For 17 crystals of space group P-3m1 I calculated the elastic constant C12, Debye temperature, elastic constant C11 and formation energy with PET-OMAD-S, using UPET 0.3.1. The results are in the table.

| crystal | C12 (GPa) | elastic Debye temperature (K) | C11 (GPa) | formation energy (eV/atom) |
|---|---|---|---|---|
| TiNb2N3 | 157 | 651.6 | 457 | -1.45 |
| HfMo3N4 | 198 | 631.0 | 482 | -0.81 |
| Hf4Ti2CN5 | 159 | 531.8 | 460 | -1.67 |
| Hf4Mo2CN5 | 176 | 485.4 | 454 | -1.19 |
| HfTaC2 | 105 | 484.6 | 447 | -0.42 |
| ZrCu2N2 | 140 | 474.9 | 365 | -0.52 |
| Zr2MoN3 | 248 | 474.9 | 365 | -1.41 |
| IrRu | 183 | 453.5 | 635 | -0.01 |
| Al2CuRu3 | 151 | 447.0 | 364 | -0.24 |
| Cu2Ir | 168 | 358.3 | 385 | 0.07 |
| MgHg2N2 | 84 | 273.7 | 156 | 0.47 |
| SrSi2Sn2 | 44 | 260.1 | 82 | -0.16 |
| Cu5PdSn6 | 76 | 254.3 | 122 | -0.15 |
| GaIn2S3 | 45 | 238.6 | 90 | -0.45 |
| CaMg2Bi2 | 23 | 218.1 | 68 | -0.58 |
| Lu2ScIn9 | 48 | 191.7 | 96 | -0.37 |
| ZnPb2Te3 | 42 | 133.6 | 55 | -0.28 |

Of all entries, Zr2MoN3 comes out with the highest elastic constant C12 (248 GPa). The lowest elastic constant C12 is that of CaMg2Bi2, at 23 GPa. Sorting by elastic constant C11 roughly sorts by elastic constant C12 too, since higher elastic constants C11 tend to come with higher elastic constants C12. One pair that does not fit is Hf4Ti2CN5 (elastic constant C11 460 GPa, elastic constant C12 159 GPa) and Zr2MoN3 (elastic constant C11 365 GPa, elastic constant C12 248 GPa). The elastic constant C11 of Hf4Ti2CN5 is higher, and still its elastic constant C12 is lower. For Zr2MoN3 I get an elastic constant C11 of 365 GPa and for Al2CuRu3 one of 364 GPa, so nearly the same. Their elastic constants C12, 248 GPa and 151 GPa, are clearly apart.